Table of band gaps, crystals of space group C2/m that contain rhodium

The table lists the band gaps of 10 crystals of space group C2/m that contain rhodium, calculated with r2SCAN in the unnamed plane-wave code. Mean atomic mass: from the formula, not computed.

| crystal | mean atomic mass (u) | band gap (eV) |
|---|---|---|
| Sr4TaRhO8 | 54 | 0.605 |
| Al2CoRh | 54 | 0.000 |
| Al2CuRh | 55 | 0.000 |
| Sr4NbRhO8 | 48 | 0.592 |
| Al2NiRh | 54 | 0.000 |
| Rh2Ru5 | 102 | 0.000 |
| Al2PtRh | 88 | 0.000 |
| NaLi2Rh3O6 | 37 | 1.770 |
| Sr4RhSbO8 | 50 | 0.281 |
| Na2LiRh3O6 | 38 | 1.732 |

The 5 crystals that contain oxygen have a mean band gap of 0.996 eV, the others one of 0.000 eV. In most cases, the band gap is smaller where the mean atomic mass is higher. One case against the trend: for Sr4TaRhO8 the mean atomic mass is 54 u and the band gap is 0.605 eV, for Sr4RhSbO8 the mean atomic mass is 50 u and the band gap is 0.281 eV. The higher mean atomic mass here comes with the larger band gap.